## On the band gap and mean nearest-neighbour distance of sheets that contain antimony

The following table lists 10 sheets that contain antimony together with their band gap and mean nearest-neighbour distance, values that were obtained from r2SCAN+D3(BJ)-ATM calculations carried out in the unnamed plane-wave code.

| crystal | form | band gap (eV) | mean nearest-neighbour distance (Å) |
|---|---|---|---|
| BiSbTe2Se | single layer | 1.06 | 2.9741 |
| YSbTe2Se | single layer | 1.39 | 2.9310 |
| Bi2Sb2Te3Se3 | 2 layers | 0.80 | 2.9087 |
| InSbTe2Se | single layer | 0.45 | 2.8921 |
| ScSbTe2Se | single layer | 1.30 | 2.8476 |
| GaSbTe2Se | single layer | 0.00 | 2.8087 |
| GeSbTe3 | 2 layers | 0.69 | 2.6546 |
| BiSbS3 | 2 layers | 0.97 | 2.6035 |
| NbSbS4 | single layer | 0.00 | 2.4945 |
| TaNbSb2S8 | single layer | 0.00 | 2.4868 |

Taken as a group, the 3 crystals that contain sulfur show a mean band gap of 0.32 eV, compared with 0.81 eV for the others. On the whole, crystals with a larger band gap also tend to have a larger mean nearest-neighbour distance, although the tendency is not without exceptions. An exception can be seen in BiSbS3 compared with InSbTe2Se, since BiSbS3 has a larger band gap (0.97 eV as opposed to 0.45 eV) but a smaller mean nearest-neighbour distance (2.6035 Å as opposed to 2.8921 Å).